## Tabulated band gaps for crystals that contain lead

For 11 crystals that contain lead, the band gaps were computed with ABINIT using PBEsol. The values are collected in the table below. The crystal structures had been relaxed beforehand with PBE. As for the mean atomic mass, it follows from the formula alone and is not a product of the calculations.

| crystal | mean atomic mass (u) | band gap (eV) |
|---|---|---|
| PbTe (rock salt) | 167.4 | 0.8 |
| Pb5Te4Se (I4/mmm) | 162.5 | 0.5 |
| SnPb3Te4 (P4/mmm) | 156.3 | 0.4 |
| Pb3Se2S (Immm) | 135.3 | 0.4 |
| Zn2Pb2TeSe3 (Fmm2) | 113.7 | 0.5 |
| HfPbSO2 (P4/mmm) | 89.9 | 1.4 |
| TiSnPb2O6 (I4/m) | 67.7 | 2.2 |
| PbTiO3 (P4mm) | 60.6 | 1.9 |
| PbSbAsO6 (P312) | 55.5 | 1.9 |
| HfAl2PbO6 (Imm2) | 53.6 | 3.0 |
| ZrAl2PbO6 (R32) | 44.8 | 2.2 |

The table shows a general tendency for the mean atomic mass to decrease with increasing band gap, even if individual crystals depart from it. A comparison of PbTe with Pb3Se2S runs the other way. With 0.8 eV against 0.4 eV, the band gap of PbTe is larger, while its mean atomic mass, 167.4 u against 135.3 u, is higher. A further exception is provided by TiSnPb2O6 and PbSbAsO6. Although TiSnPb2O6 has the larger band gap (2.2 eV against 1.9 eV), its mean atomic mass is higher than that of PbSbAsO6 (67.7 u against 55.5 u). The 6 crystals that contain oxygen have a mean band gap of 2.1 eV, compared with 0.5 eV for the rest.